## Films that contain tin: density of states near the Fermi level and work function

Below are r2SCAN+D3(BJ) values of density of states near the Fermi level and work function for 6 films that contain tin, obtained with GPAW. Structures were relaxed beforehand with PBEsol.

```
crystal           crystal structure                     film  DOS within 0.2 eV of the Fermi level (states/eV per atom)  work function (eV)
LiMgSn(110)            half-Heusler                    9.0 Å                                                      0.554                3.92
CuSn(001)                         –   7 Å, Sn at the surface                                                      0.276                3.81
SnP(100)                       I4mm                   11.5 Å                                                      0.290                4.84
LuAuSn(110)            half-Heusler                    9.3 Å                                                      0.351                4.04
Al5Cu7Sn2(11-20)                  –  10 Å, Sn at the surface                                                      0.201                4.42
Ge2SnPb(100)                 Pmn2_1                    6.6 Å                                                      0.344                4.82
```

The work function ranges from 3.81 eV for CuSn(001) to 4.84 eV for SnP(100). Sorting by work function reveals no consistent pattern in the density of states near the Fermi level.